### Computed formation energy, density and volume per atom for crystals of space group Pmm2

Below are 17 crystals of space group Pmm2. Their formation energy, density and volume per atom were calculated with PET-MAD-S 1.6. The program was UPET. Note the difference between the columns. The mean atomic mass follows from the formula, not from the calculations.

\begin{tabular}{lrrrr}
\hline
crystal & formation energy (eV/atom) & density (g/cm³) & mean atomic mass (u) & volume per atom (Å³) \\
\hline
Al4SbAs3 & -0.5025 & 3.86 & 56.81 & 24.47 \\
TiCdSeC & -0.2465 & 5.27 & 62.81 & 19.80 \\
AlCu6Sn & -0.0778 & 8.39 & 65.87 & 13.04 \\
SiGe7 & 0.0019 & 4.94 & 67.06 & 22.54 \\
GaInAsP & -0.3995 & 4.98 & 72.61 & 24.21 \\
GaIn3AsP3 & -0.3879 & 4.86 & 72.75 & 24.86 \\
TaWMo4P6 & -0.6850 & 8.82 & 77.87 & 14.67 \\
Al3GaSb4 & 0.0546 & 4.73 & 79.71 & 27.97 \\
Ga4Sb3P & -0.2643 & 5.29 & 84.39 & 26.50 \\
Al3InSb4 & 0.0467 & 4.82 & 85.35 & 29.38 \\
InCu6Bi & 0.1016 & 9.83 & 88.13 & 14.88 \\
TaWC2 & -0.2949 & 14.64 & 97.20 & 11.02 \\
HfTi & 0.0082 & 9.46 & 113.18 & 19.86 \\
In3Ag5Sb4 & 0.0947 & 8.04 & 114.24 & 23.59 \\
TiTa & 0.0601 & 10.83 & 114.41 & 17.54 \\
LuHfNbAl & -0.0790 & 9.49 & 118.34 & 20.71 \\
LaPt2GeSn & -0.9778 & 11.34 & 144.08 & 21.10 \\
\hline
\end{tabular}

- Al3InSb4 has the largest volume per atom, with 29.38 Å³. TaWC2 has the smallest, with 11.02 Å³.
- As a rule, a higher density goes with a smaller volume per atom in this table.
- Not every pair follows the trend. For LaPt2GeSn, the density is 11.34 g/cm³ and the volume per atom is 21.10 Å³. For AlCu6Sn, they are 8.39 g/cm³ and 13.04 Å³. So LaPt2GeSn has the higher density but the larger volume per atom.
- The higher density of LaPt2GeSn comes from its heavier atoms. On average they weigh 144.08 u, against 65.87 u in AlCu6Sn. This outweighs the larger volume per atom of LaPt2GeSn.
- 3 crystals in the table contain tantalum. Their mean volume per atom is 14.41 Å³. The mean for the others is 22.35 Å³.